Crystals of space group P4/mbm: band gaps

Values of band gaps were computed with r2SCAN in VASP for 7 crystals of space group P4/mbm. They are listed below. Before the calculations, the structures were relaxed using PBE. Unlike the other columns, the mean atomic mass is not calculated but taken from the formula.

```
crystal   band gap (eV)  mean atomic mass (u)
Rb2HCl            3.824                  51.8
K2HCl             3.891                  28.7
Lu2AgGe2          0.000                 120.6
Y2AgGe2           0.000                  86.2
Na2HCl            3.338                  20.6
Li2HCl            3.434                  12.6
Hf2AlNi2          0.000                 100.3
```

For Li2HCl 3.434 eV, Na2HCl 3.338 eV, K2HCl 3.891 eV, Rb2HCl 3.824 eV, where only one element changes down its group, the band gap rises at some steps and falls at others. Crystals with a higher mean atomic mass mostly have a smaller band gap. One exception is Rb2HCl. Its mean atomic mass is higher than that of Na2HCl (51.8 u against 20.6 u), but its band gap, 3.824 eV, is larger than that of Na2HCl, 3.338 eV. Separating the 4 crystals that contain chlorine from the others gives mean band gaps of 3.622 eV and 0.000 eV, respectively.